Table of degree of spin polarisation near the Fermi level, density of states near the Fermi level and net spin moment per atom for crystals that contain nickel

We ran r2SCAN calculations in VASP 6.6.1 for 10 crystals that contain nickel. The table shows the resulting degree of spin polarisation near the Fermi level, density of states near the Fermi level and net spin moment per atom. The geometries come from an earlier relaxation with PBEsol.

| crystal | structure | degree of spin polarisation (%) | DOS within 0.2 eV of the Fermi level (states/eV per atom) | net moment per atom (μB) |
|---|---|---|---|---|
| MnNiO2 | P4/mmm | 26.34 | 0.39 | 1.7 |
| Co5Ni4 | I4/mmm | 70.67 | 0.92 | 1.3 |
| MnCoNi5Pt | Pmmm | 63.10 | 0.81 | 1.2 |
| MnCoNi5Au | Pmmm | 60.96 | 0.76 | 1.1 |
| CoNi2 | P-3m1 | 73.03 | 1.01 | 1.1 |
| CoNi2 | CdI2 type | 73.02 | 1.00 | 1.1 |
| Co3Ni3Cu2 | P-4m2 | 69.58 | 0.93 | 0.9 |
| CoNiGe | P3m1 | 14.38 | 0.52 | 0.3 |
| GaNi3 | Cu3Au type | 61.31 | 0.60 | 0.2 |
| CoNi3GePb | P3m1 | 15.37 | 0.61 | 0.2 |

Of all entries, CoNi2 (P-3m1) has the highest density of states near the Fermi level, 1.01 states/eV per atom. MnNiO2 has the lowest one, 0.39 states/eV per atom. On the whole, the degree of spin polarisation near the Fermi level is higher in crystals whose density of states near the Fermi level is higher. An example against the trend: MnCoNi5Au has a density of states near the Fermi level of 0.76 states/eV per atom, GaNi3 one of 0.60 states/eV per atom. The degree of spin polarisation near the Fermi level of MnCoNi5Au is 60.96 %, which is lower than 61.31 % for GaNi3.